**Comparison of crystals of space group R-3m by calculated band gaps**

For 13 crystals of space group R-3m, the band gaps were calculated with LAK using VASP, and the results are given in the table. The crystal structures had previously been relaxed with PBE+D3(BJ). It should be kept in mind that the mean atomic mass follows from the formula and is not a calculated result.

```
crystal,mean atomic mass (u),band gap (eV)
CdCl2,61,4.32
PbI2,154,2.73
Bi2S3,103,1.15
Bi2TeSe2,141,1.00
Bi2Se3,131,0.71
Bi2Te3,160,0.57
Sc2Te3,95,0.57
MnBi2Te4,140,0.56
Bi2Te2Se,150,0.46
As8Te9,103,0.00
Sb2Te3,125,0.00
Sb2Te2Se,116,0.00
Pt3Te4,157,0.00
```

A steady decline in the band gap is observed when a single element is replaced by its heavier group homologues (Bi2S3 1.15 eV, Bi2Se3 0.71 eV, Bi2Te3 0.57 eV). The band gap and the mean atomic mass do not appear to be related in any systematic way here. The mean atomic mass of Sc2Te3 is 95 u, that of MnBi2Te4 is 140 u, although their band gaps are close, at 0.57 eV and 0.56 eV.